For 15 crystals of space group P-6m2 I have put together the mean nearest-neighbour distance and density below. None of these numbers are measured. They come from MACE-MPA-0 calculations run in MACE 0.3.16. Unlike the other columns, the mean atomic mass is simply worked out from the formula and is not a computed result.

```
crystal     mean atomic mass (u)  mean nearest-neighbour distance (Å)  density (g/cm³)
Fe3GeS4O                   42.71                                2.285              4.0
Sc3InN4                    38.21                                2.162              4.6
Sc2TlP3                    64.54                                2.697              5.1
ZrIn2S2N2                  59.00                                2.431              5.3
ScNb                       68.93                                2.953              5.4
Zn2SeS                     60.45                                2.602              5.6
Mn4Te3Se                   85.19                                2.815              6.2
LiIn2Cu3                   71.20                                2.559              6.3
Al5CuAg4                   62.99                                2.733              6.5
Mg2Cd2AgAu                 96.38                                2.843              8.0
Zn3Ag                      76.00                                2.723              8.0
Cr3Fe3Bi2                  92.69                                2.568              9.4
WMo6C7                     60.26                                2.188              9.7
AlRh3                      83.93                                2.597              9.9
Co2AgAu                   105.68                                2.752             11.8
```

The mean nearest-neighbour distance ranges from 2.162 Å for Sc3InN4 up to 2.953 Å for ScNb. As a rough guide, the crystals whose mean atomic mass is higher are mostly also the ones whose mean nearest-neighbour distance is larger. Compare Cr3Fe3Bi2 with ScNb: the mean atomic mass is 92.69 u for Cr3Fe3Bi2 and 68.93 u for ScNb, so Cr3Fe3Bi2 has the higher mean atomic mass. Even so, its mean nearest-neighbour distance of 2.568 Å is smaller than the 2.953 Å of ScNb.